The table below lists the density, formation energy and mean nearest-neighbour distance of 8 crystals that contain vanadium, calculated with MS0 in VASP 6.6.1. The mean atomic mass in the table is not a result of the calculations but follows directly from the formula.

\begin{tabular}{lrrrr}
\hline
crystal & density (g/cm³) & mean atomic mass (u) & formation energy (eV/atom) & mean nearest-neighbour distance (Å) \\
\hline
TiVO4 (I-4m2) & 4.034 & 27.1 & -2.919 & 1.922 \\
TaVN2 (P-6) & 10.302 & 65.0 & -1.103 & 1.987 \\
TiVGe (P4/nmm) & 6.406 & 57.1 & -0.666 & 2.563 \\
VRu (CsCl type) & 9.460 & 76.0 & -0.328 & 2.588 \\
V6CoRh (Pm-3) & 7.557 & 58.4 & -0.301 & 2.389 \\
Nb3V3CoRh (R3) & 8.389 & 74.2 & -0.196 & 2.494 \\
VMo3 (Fm-3m) & 9.397 & 84.7 & -0.121 & 2.689 \\
VWSiC (Pmm2) & 9.213 & 68.7 & 0.074 & 2.229 \\
\hline
\end{tabular}

The highest formation energy in the table is found for VWSiC (0.074 eV/atom), and the lowest formation energy for TiVO4 (−2.919 eV/atom). Mean atomic mass and formation energy follow each other loosely: the crystals with a higher mean atomic mass are mostly those with a higher formation energy. An exception is found for VRu and VWSiC: VRu has the higher mean atomic mass of the two (76.0 u against 68.7 u), yet its formation energy is lower (−0.328 eV/atom against 0.074 eV/atom).